### Results for crystals that contain platinum: density, Fermi velocity and density of states near the Fermi level

Calculations with LAK in VASP gave the density, Fermi velocity and density of states near the Fermi level of the 9 crystals that contain platinum listed here.

```
crystal             density (g/cm³)  mean Fermi velocity (×10⁵ m/s)  DOS within 0.2 eV of the Fermi level (states/eV per atom)
NbCu2Pt (P4/mmm)              11.44                            3.69                                                      1.015
PtMo (Pmma)                   15.44                            4.37                                                      0.593
HfPt2 (I4/mmm)                17.68                            4.78                                                      0.447
Pt3Rh (Cu3Au type)            18.25                            3.36                                                      1.815
ZnPt3 (Cu3Au type)            17.50                            4.42                                                      0.896
GaPt3 (Cu3Au type)            17.53                            3.56                                                      0.694
PtSb (NiAs type)              12.01                            7.90                                                      0.448
PtSb (zinc blende)             9.46                            7.94                                                      0.701
PtSn2 (fluorite)              10.21                            9.73                                                      0.291
```

At 9.73 ×10⁵ m/s, PtSn2 showed the highest Fermi velocity of the table. Pt3Rh showed the lowest Fermi velocity, at 3.36 ×10⁵ m/s. Density and Fermi velocity tended to move in opposite directions: where the density was higher, the Fermi velocity was mostly lower. Against this tendency, the Fermi velocity of HfPt2 (4.78 ×10⁵ m/s) was higher than that of NbCu2Pt (3.69 ×10⁵ m/s), even though its density was higher (17.68 g/cm³ against 11.44 g/cm³).